### The in-plane Young's modulus and mean nearest-neighbour distance of single layers that contain oxygen

Calculations with PET-MAD-S 1.6 in UPET 0.3.1 gave the in-plane Young's modulus and mean nearest-neighbour distance of 7 single layers that contain oxygen. The table below shows the results.

```
crystal  in-plane Young's modulus (N/m)  mean nearest-neighbour distance (Å)
PbO                                14.0                                 2.32
ZnO                                70.6                                 1.99
MgO                               115.5                                 1.99
NiO                               129.0                                 1.88
GeSnO4                            144.1                                 1.95
WO2                               230.9                                 2.04
MoO2                              235.3                                 2.03
```

The mean nearest-neighbour distance of PbO is 2.32 Å. This is the largest value in the table. The mean nearest-neighbour distance of NiO is the smallest, at 1.88 Å. In this table, the in-plane Young's modulus and the mean nearest-neighbour distance show no clear relation.